**Table of band gaps for crystals that contain lead**

We calculated the band gaps of 19 crystals that contain lead. The method was PBE0@PBE, and the program was GPAW 26.7.0. The results are in the table. Before these calculations, the structures were relaxed with r2SCAN. Unlike the other columns, the mean atomic mass was not computed. It was derived from the formula.

```
crystal        structure  band gap (eV)  mean atomic mass (u)
Pb3Te2Se           P-3m1          1.533                159.30
Pb6Te3SeS2            Cm          1.567                147.42
Sn2PbTe2Se          P3m1          0.934                129.80
RbPbI2Br            Pmmm          3.549                125.27
PbS            rock salt          1.541                119.63
SnPbSeS             Amm2          1.741                109.24
Cs2SnPbBr4Cl2     I4/mmm          2.207                 98.22
TaPb2BiO6            R-3          3.591                 90.03
Cs2SnPbBr2Cl4     I4/mmm          2.263                 89.33
WPb2O5              C2/m          4.745                 84.78
Cd5PbS6               Cm          2.463                 80.13
SnPbBiSbCl2O4       Amm2          3.632                 79.15
ZrHfPb2O6          Fm-3m          4.187                 78.01
SrHf2PbO6         P4/mmm          5.386                 74.78
ZrSnPb2O6          Fm-3m          4.353                 72.03
Zr2Pb4Sb2O13        Imm2          3.248                 69.66
WMoPb2O8             I-4          4.862                 68.52
Ba3Nb2PbO9      P6_3/mmc          4.670                 63.27
BaZr2PbO6          Fm-3m          5.180                 62.30
```

Of all the crystals, SrHf2PbO6 reached the largest band gap: 5.386 eV. Sn2PbTe2Se had the smallest band gap: 0.934 eV. A higher mean atomic mass generally went with a smaller band gap. This was a tendency, not a strict rule. An exception appeared with WPb2O5. Its mean atomic mass of 84.78 u exceeded the 69.66 u of Zr2Pb4Sb2O13. Its band gap of 4.745 eV was nonetheless larger than that of Zr2Pb4Sb2O13, which was 3.248 eV. SrHf2PbO6 was another exception. Its mean atomic mass was higher than that of Ba3Nb2PbO9 (74.78 u against 63.27 u). Yet its band gap was larger than that of Ba3Nb2PbO9 (5.386 eV against 4.670 eV). The 10 crystals that contain oxygen had a mean band gap of 4.385 eV. The others averaged 1.978 eV.